For 7 crystals that contain lead, the volume per atom, maximum atomic spin moment and density given below were obtained from PBEsol calculations carried out in VASP. Unlike the other columns, the mean atomic mass is determined by the formula alone and was not calculated.

| crystal | structure | volume per atom (Å³) | max. spin moment of an atom (μB) | density (g/cm³) | mean atomic mass (u) |
|---|---|---|---|---|---|
| CrPbTeS | R3m | 22.67 | 2.72 | 7.7 | 104.71 |
| HfFePb | P-62m | 18.39 | 1.64 | 13.3 | 147.18 |
| CoPbSeO | Cmcm | 18.22 | 2.22 | 8.2 | 90.28 |
| MnAgPtPb | P-43m | 18.04 | 3.94 | 13.0 | 141.27 |
| SrNiWPbO6 | F-43m | 12.19 | 1.58 | 8.6 | 63.33 |
| NiMoPb2O6 | Fm-3m | 12.16 | 1.57 | 9.1 | 66.50 |
| SrRu2PbO6 | Imm2 | 12.02 | 1.07 | 8.2 | 59.30 |

The volume per atom ranges from 12.02 Å³ for SrRu2PbO6 to 22.67 Å³ for CrPbTeS. Volume per atom and mean atomic mass are positively correlated in this set: crystals whose volume per atom is larger mostly have a higher mean atomic mass. Compared with HfFePb, CrPbTeS combines a larger volume per atom (22.67 Å³ versus 18.39 Å³) with a lower mean atomic mass (104.71 u versus 147.18 u), contrary to the tendency stated above. For HfFePb and CoPbSeO, the volume per atom is almost the same (18.39 Å³ versus 18.22 Å³), whereas the mean atomic mass differs clearly (147.18 u versus 90.28 u). Among the entries, 4 crystals contain oxygen. Their mean volume per atom is 13.65 Å³, against 19.70 Å³ for the rest of the table. Whether each of these crystals can actually be made is not established by such calculations. Some are known only on paper.